# Distance to the site's neighbours and change in volume per atom of silicon-doped crystals

The table below lists the distance to the site's neighbours and change in volume per atom of 8 silicon-doped crystals, all calculated with PET-OMat-S in UPET 0.3.1.

| crystal | crystal structure | defect | mean distance to neighbours (Å) | change in volume (%) |
|---|---|---|---|---|
| AlN | rock salt | Si-doped, cell of 32 atoms | 1.9673 | -1.2 |
| GaB4P5 | Cm | Si-doped, cell of 30 atoms | 2.2215 | 3.3 |
| GaAlN2 | P3m1 | Si-doped, cell of 48 atoms | 2.2391 | 3.3 |
| ZnGeAs2 | I-42d | Si-doped, +3% biaxial strain in the (001) plane, cell of 32 atoms | 2.4100 | -0.5 |
| GaAs | I-4m2 | Si-doped, +3% biaxial strain in the (001) plane, cell of 32 atoms | 2.4386 | -0.1 |
| Al4SbAs3 | P-43m | Si-doped, cell of 32 atoms | 2.4534 | 0.2 |
| In6Sb5As | P-4m2 | Si-doped, cell of 24 atoms | 2.6605 | -1.6 |
| GaIn2Sb3 | I-4m2 | Si-doped, cell of 30 atoms | 2.6715 | 0.1 |

The 4 crystals that contain gallium have a mean change in volume per atom of 1.6 %, the others one of -0.8 %. Knowing the distance to the site's neighbours of a crystal here tells you little about its change in volume per atom.